We ran PBEsol calculations in the unnamed code for 13 crystals that contain beryllium and report their effective hole mass and elastic constant C11 in the following table.

```
crystal,hole mass (mₑ),C11 (GPa)
Be4Se3O (P-43m),0.46,161.23
Zn3Be2SeS4 (I-4m2),0.41,146.09
MgBe3SeS3 (R3m),0.54,139.63
Be4CdSe2S3 (R3m),0.65,133.96
Be2InCuS4 (I-42m),0.48,120.23
ZnBe3Se4 (P-43m),0.36,117.78
Zn3BeS4 (P-43m),0.45,117.41
Be2GeSnAs4 (I-4),0.16,115.97
MgBeSi2As4 (I-4),0.25,106.85
BeAg2SnSe4 (I-4),0.18,78.70
BeCd4Se5 (I-4),0.22,77.53
BeCd2Se3 (P3m1),0.26,76.15
Mg2BeCd2Te5 (R3m),0.28,60.32
```

Be4Se3O has the highest elastic constant C11 in the table, 161.23 GPa, and Mg2BeCd2Te5 the lowest, 60.32 GPa. The elastic constant C11 and the effective hole mass broadly follow each other in this table: where one is higher, the other is mostly larger. Against the tendency, the effective hole mass of Be2GeSnAs4 is smaller than that of Mg2BeCd2Te5 (0.16 mₑ against 0.28 mₑ), even though Be2GeSnAs4 has the higher elastic constant C11 (115.97 GPa against 60.32 GPa).

The calculations do not establish that all of these crystals can be made, and a few of them exist only on paper.